In this section I turn to 12 films with (11-20) faces. Their surface energy and mean nearest-neighbour distance, as listed below, come from calculations with MACE-MPA-0+D3(BJ) that I carried out in MACE.

```
crystal           crystal structure    film  surface energy (J/m²)  mean nearest-neighbour distance (Å)
MgZnO2(11-20)                  R-3m   4.5 Å                   2.23                                 2.05
MgTe(11-20)                wurtzite  11.4 Å                   0.46                                 2.75
Mg2ZnCdO4(11-20)                R3m   6.2 Å                   1.77                                 2.00
ZnGeN2(11-20)                   R3m   6.4 Å                   1.44                                 1.85
LiNbO3(11-20)                   R3c   5.1 Å                   1.16                                 1.88
ScInN2(11-20)                  P3m1   7.1 Å                   1.66                                 2.06
InN(11-20)                 wurtzite   7.2 Å                   1.60                                 2.13
ZnO(11-20)                 wurtzite   4.9 Å                   1.27                                 1.92
CdHgTeSe(11-20)                 R3m   4.6 Å                   0.28                                 2.67
MgCdSe2(11-20)                  R3m   4.3 Å                   0.47                                 2.53
Al2TeC(11-20)                   R3m   9.1 Å                   0.65                                 2.10
Mg3Se2S(11-20)                 P3m1   4.1 Å                   0.57                                 2.44
```

No crystal in the table exceeds MgZnO2(11-20) in surface energy (2.23 J/m²), and none falls below CdHgTeSe(11-20) (0.28 J/m²). There is a tendency, though not a strict one, for the surface energy to decrease as the mean nearest-neighbour distance increases. I note an exception in MgZnO2(11-20) and ZnGeN2(11-20). Although MgZnO2(11-20) has a larger mean nearest-neighbour distance (2.05 Å) than ZnGeN2(11-20) (1.85 Å), its surface energy of 2.23 J/m² is higher than the 1.44 J/m² found for ZnGeN2(11-20). A further exception concerns ScInN2(11-20) and LiNbO3(11-20): ScInN2(11-20) has the larger mean nearest-neighbour distance (2.06 Å against 1.88 Å), yet its surface energy of 1.66 J/m² is higher than the 1.16 J/m² of LiNbO3(11-20). The mean surface energy is 0.44 J/m² for the 3 crystals that contain selenium and 1.36 J/m² for all the others.